Computed mean nearest-neighbour distance, Poisson's ratio and elastic constant C11 for crystals that contain beryllium

For 7 crystals that contain beryllium, the mean nearest-neighbour distance, Poisson's ratio and elastic constant C11 given below were calculated at the LDA level using GPAW.

```
crystal      structure  mean nearest-neighbour distance (Å)  Poisson's ratio  C11 (GPa)
Be2AsI            P3m1                                 2.24             0.25        134
BeCd2Se3         I-4m2                                 2.42             0.34         98
Be2Ge     antifluorite                                 2.29             0.27        150
BeHgS2           P-4m2                                 2.22             0.33        125
TiBeSi        P6_3/mmc                                 2.27             0.20        332
TaBeSi        P6_3/mmc                                 2.28             0.23        372
Be2CuAs2         P-3m1                                 2.27             0.33        151
```

Of all entries, the mean nearest-neighbour distance is largest for BeCd2Se3, at 2.42 Å, and smallest for BeHgS2, at 2.22 Å. Within this set, the Poisson's ratio shows no consistent dependence on the mean nearest-neighbour distance.